Computed values for crystals that contain magnesium: density, formation energy, band gap and effective electron mass

For each of 12 crystals that contain magnesium, the table gives the density, formation energy, band gap and effective electron mass as calculated with LDA in SIESTA.

```
crystal	structure	density (g/cm³)	formation energy (eV/atom)	band gap (eV)	electron mass (mₑ)
Mg7PbTe2Se6	Amm2	4.0	-1.002	1.9	0.665
MgSnO3	P4mm	4.7	-2.033	1.3	0.204
MgZnW2O8	P2	7.6	-2.712	3.1	1.611
Li2MgNb2O7	I4/mmm	4.2	-2.811	1.4	0.407
MgCd2Se2S	P2_1	4.7	-0.836	1.5	0.132
MgHg2PbTe4	R3m	6.6	-0.268	0.5	0.102
Mg2ZnCdSO3	Pm	4.4	-1.908	0.7	0.221
Mg4Te2SeS	P4mm	4.3	-1.122	0.9	0.254
MgCdHgTe3	P3m1	6.0	-0.407	0.5	0.045
MgZnSi2O6	Cm	4.1	-2.847	3.8	0.399
MgCdSn2O6	R3	6.6	-2.089	1.6	0.223
Mg3H3N	Pm-3m	2.0	-0.710	3.3	0.324
```

For the 4 crystals that contain tellurium, the band gap averages 0.9 eV. The remaining entries average 2.1 eV. Crystals with a larger band gap tend to have a larger effective electron mass as well. MgCd2Se2S is an exception: its band gap is larger than that of Mg4Te2SeS (1.5 eV against 0.9 eV), yet its effective electron mass is smaller (0.132 mₑ against 0.254 mₑ).

Measured band gaps are usually larger than those calculated with LDA.